# Calculated band gaps of crystals that contain oxygen

The 12 crystals that contain oxygen in the table were treated with PBE in SIESTA, and their band gaps are given as calculated. Structural relaxation preceded these calculations and used PBEsol. The mean atomic mass requires no calculation, since the formula alone fixes it. Band gaps calculated with PBE are usually smaller than measured ones.

\begin{tabular}{lrrr}
\hline
crystal & structure & mean atomic mass (u) & band gap (eV) \\
\hline
Zr2SiGeO8 & Cmmm & 34 & 1.2 \\
LuNbSi2O8 & I-4m2 & 38 & 2.8 \\
Zn3AlInO6 & R3m & 39 & 1.6 \\
NbRuO4 & I-4m2 & 43 & 0.0 \\
SrLaFe2O6 & R32 & 43 & 0.0 \\
HfSiO4 & P2\_1 & 45 & 2.8 \\
Al2RuBiO6 & R3 & 46 & 0.0 \\
HfSiSn2O8 & Pmmm & 48 & 1.5 \\
Zr3HfO8 & P-42m & 48 & 4.1 \\
Ba2TiRuO6 & P4/mmm & 52 & 0.0 \\
ZrHf2GeO8 & R3m & 54 & 2.2 \\
CsLaO2 & P6\_3/mmc & 76 & 2.9 \\
\hline
\end{tabular}

Splitting the table into the 3 crystals that contain ruthenium and the rest gives a mean band gap of 0.0 eV for the first group and 2.1 eV for the second. Across the table, the band gap varies without evident dependence on the mean atomic mass.